### Worked example on films with (001) faces: mean nearest-neighbour distance and maximum atomic spin moment

Using VASP with PBE, the mean nearest-neighbour distance and maximum atomic spin moment were calculated for each of 11 films with (001) faces, and the table records the results.

```
crystal        crystal structure                     film  mean nearest-neighbour distance (Å)  max. spin moment of an atom (μB)
VO2(001)                  rutile                    5.7 Å                               1.7825                             1.134
CrFeNiO3(001)                  –  13 Å, Cr at the surface                               2.0526                             3.461
ZnNiO2(001)                    –   8 Å, Zn at the surface                               2.1042                             1.524
Sr2FeO4(001)              I4/mmm                   12.4 Å                               2.1047                             2.768
NaTmO2(001)             I4_1/amd                    7.7 Å                               2.2408                             1.781
FeCoNi(001)                 P2/m                   12.2 Å                               2.4382                             2.864
Fe4Ni(001)                     –   7 Å, Fe at the surface                               2.4397                             2.873
Fe(001)                      fcc                    8.7 Å                               2.4602                             2.687
Fe2NiW2(001)                   –    7 Å, W at the surface                               2.4825                             1.815
CoCu2(001)                I4/mmm                    5.6 Å                               2.4929                             1.656
Nb2MnSi6(001)               C222                   19.6 Å                               2.5084                             0.999
```

The maximum atomic spin moment was largest for CrFeNiO3(001) and smallest for Nb2MnSi6(001), with values of 3.461 μB and 0.999 μB. We found no clear connection between mean nearest-neighbour distance and maximum atomic spin moment among these crystals. We split the table into the 6 crystals that contain iron and the others. The mean maximum atomic spin moment was 2.745 μB for the first group and 1.419 μB for the second.